The degree of spin polarisation near the Fermi level and density of states near the Fermi level of crystals of space group R3 from calculation

This table holds calculated degree of spin polarisation near the Fermi level and density of states near the Fermi level for 11 crystals of space group R3. The calculations used PBEsol and were run in GPAW. The mean atomic mass is fixed by the formula of each crystal, so it is not an output of the calculations.

```
crystal     degree of spin polarisation (%)  mean atomic mass (u)  DOS within 0.2 eV of the Fermi level (states/eV per atom)
GaFe2BiO6                                99                 48.64                                                       0.50
ScCr2CuSe6                               48                 68.63                                                       0.44
TiCr3S6                                  92                 39.62                                                       0.38
ScAl2RuO6                                99                 29.60                                                       0.55
LaRuBi2O6                                93                 75.39                                                       0.47
Cu2SiGeO6                               100                 32.38                                                       0.59
Cr2GaCuSe6                               54                 71.11                                                       0.34
Al2FeRuO6                                 5                 30.69                                                       0.72
BaNbFe2O6                                22                 43.79                                                       0.73
LaInNi2O6                                16                 46.71                                                       0.38
Cr2InCuSe6                               55                 75.62                                                       0.40
```

Knowing the density of states near the Fermi level of a crystal in this set says little about its degree of spin polarisation near the Fermi level. The degree of spin polarisation near the Fermi level is highest for Cu2SiGeO6 (100 %) and lowest for Al2FeRuO6 (5 %).